## Crystals of space group Fm-3m: band gaps

For 7 crystals of space group Fm-3m, the band gaps were calculated with WC, using FLEUR MaX-R8.1, and are given in the following table. Before these calculations, the structures were relaxed with r2SCAN. The mean atomic mass given in the table is not a result of the calculations but follows directly from the chemical formula.

```
crystal,band gap (eV),mean atomic mass (u)
Au3Sn,0.000,177.4
InAu6Sn,0.000,176.9
CsRbCd2Br6,0.651,92.3
ZrTiPb2O6,2.342,64.9
Rb2WCl6,0.000,63.1
Ba2MgWO6,2.889,57.9
Ca2ZrSnO6,3.681,38.6
```

The band gap and the mean atomic mass tend to move in opposite directions across the table. A counterexample is provided by CsRbCd2Br6 and Rb2WCl6. The band gap is 0.651 eV for CsRbCd2Br6 and 0.000 eV for Rb2WCl6, so that of CsRbCd2Br6 is larger. The mean atomic mass is 92.3 u for CsRbCd2Br6 and 63.1 u for Rb2WCl6, so that of CsRbCd2Br6 is higher. The mean band gap is 2.971 eV over the 3 crystals that contain oxygen and 0.163 eV over the remaining ones.